Computed surface energy and band gap for films that contain tellurium

The table below lists the calculated surface energy and band gap of 6 films that contain tellurium. All values were obtained with PBE in CP2K.

\begin{tabular}{lrrrr}
\hline
crystal & crystal structure & film & surface energy (J/m²) & band gap (eV) \\
\hline
CdSnTe2(11-20) & R-3m & 4.5 Å & 0.104 & 0.8 \\
Cd3TeSeS(100) & Imm2 & 4.4 Å & 0.208 & 1.7 \\
Nb3Te4(0001) & P6\_3/m & 9.1 Å & 0.819 & 0.0 \\
PtTe(11-20) & R-3m & 7.9 Å & 0.742 & 0.0 \\
Hf5Te4(001) & I4/m & 5.7 Å & 1.027 & 0.0 \\
LiGaTe2(11-20) & R3m & 6.6 Å & 0.232 & 1.1 \\
\hline
\end{tabular}

The highest surface energy in the table belongs to Hf5Te4(001) (1.027 J/m²), and the lowest belongs to CdSnTe2(11-20) (0.104 J/m²). There is a broad tendency for the band gap to be smaller in crystals whose surface energy is higher. The trend does not hold for Cd3TeSeS(100) and CdSnTe2(11-20). Although the surface energy of Cd3TeSeS(100), 0.208 J/m², is higher than that of CdSnTe2(11-20), 0.104 J/m², its band gap is larger, at 1.7 eV against 0.8 eV.